Calculated minimum direct gap and surface energy of films that contain titanium

The following table gives the minimum direct gap and surface energy of 6 films that contain titanium, as calculated with PBEsol in VASP 6.6.1.

```
crystal           crystal structure    film  minimum direct gap (eV)  surface energy (J/m²)
KLaTi2O6(100)                 I-42m   5.5 Å                      3.1                   0.83
CdTiO3(10-11)                   R-3  17.3 Å                      2.9                   1.09
TiO2(110)                      Pbcn  10.5 Å                      2.7                   1.01
TiSiC2(11-20)                  P3m1   9.7 Å                      1.0                   2.04
MgTiIn2N4(11-20)              P-6m2   7.0 Å                      0.9                   1.27
Ti2O3(10-11)                   R-3c   4.2 Å                      0.3                   1.54
```

The surface energy ranged from 0.83 J/m² for KLaTi2O6(100) to 2.04 J/m² for TiSiC2(11-20). The minimum direct gap and the surface energy tended to move in opposite directions: where the minimum direct gap was larger, the surface energy was usually lower. An exception to this tendency was CdTiO3(10-11): its minimum direct gap was larger than that of TiO2(110) (2.9 eV against 2.7 eV), yet its surface energy was higher (1.09 J/m² against 1.01 J/m²).